Calculated longitudinal speed of sound and mean nearest-neighbour distance of crystals of space group P1

Listed here are the longitudinal speed of sound and mean nearest-neighbour distance of 6 crystals of space group P1, each value calculated with r2SCAN in the unnamed code.

```
crystal,longitudinal speed of sound (km/s),mean nearest-neighbour distance (Å)
GaAg2BTeSe3,3.56,2.296
In2Cu2TeSeS2,4.13,2.405
ScGaSiGeO7,7.44,1.741
Ga2CuAgTe3Se,3.78,2.527
ZnGa2CdCu2S6,5.20,2.300
Sc7Ga5Ge6O30,7.39,1.844
```

The mean nearest-neighbour distance ranges from 1.741 Å for ScGaSiGeO7 to 2.527 Å for Ga2CuAgTe3Se. Crystals with a larger mean nearest-neighbour distance mostly have a lower longitudinal speed of sound.

The tendency does not hold for In2Cu2TeSeS2 and GaAg2BTeSe3. The mean nearest-neighbour distance of In2Cu2TeSeS2 is larger (2.405 Å against 2.296 Å), but its longitudinal speed of sound (4.13 km/s) is higher than that of GaAg2BTeSe3 (3.56 km/s). With a mean nearest-neighbour distance of 2.296 Å for GaAg2BTeSe3 and 2.300 Å for ZnGa2CdCu2S6, the two are close in mean nearest-neighbour distance. Their longitudinal speed of sound, however, is 3.56 km/s and 5.20 km/s.